## Formation energy, maximum zone-centre phonon frequency without LO shift, mean nearest-neighbour distance and minimum optical phonon frequency of crystals of space group Pm

For each of 8 crystals of space group Pm the table gives formation energy, maximum zone-centre phonon frequency without LO shift, mean nearest-neighbour distance and minimum optical phonon frequency from PBEsol calculations run in VASP 6.6.1.

\begin{tabular}{lrrrr}
\hline
crystal & formation energy (eV/atom) & max. phonon at Γ, no LO shift (cm⁻¹) & mean nearest-neighbour distance (Å) & min. optical phonon at Γ (cm⁻¹) \\
\hline
Ga2Sb2As3P & -0.0647 & 368.5 & 2.46 & 44.03 \\
Al2Ga2AsP3 & -0.4529 & 430.0 & 2.37 & 70.73 \\
Ti2NiPdSi4 & -0.5146 & 463.6 & 2.41 & 96.82 \\
MgZnO2 & -2.0884 & 594.8 & 1.97 & 81.76 \\
ZrZnAl2N4 & -1.1603 & 745.1 & 1.92 & 129.06 \\
GeSn5N8 & 0.1482 & 806.8 & 1.98 & -70.41 \\
HfMoO5 & -2.5919 & 870.2 & 1.88 & -241.28 \\
Ta3VO10 & -2.7050 & 989.5 & 1.89 & -138.72 \\
\hline
\end{tabular}

No crystal in the table exceeds GeSn5N8 in formation energy (0.1482 eV/atom), and none falls below Ta3VO10 (-2.7050 eV/atom). Crystals with a higher formation energy tend to have a larger mean nearest-neighbour distance. Not every pair fits. Although the formation energy of GeSn5N8 is higher than that of Ti2NiPdSi4 (0.1482 eV/atom, -0.5146 eV/atom), its mean nearest-neighbour distance, 1.98 Å, is smaller than the 2.41 Å of Ti2NiPdSi4.

Read negative phonon frequencies in the table as imaginary ones. One of them is enough to show that this form of the structure is not stable.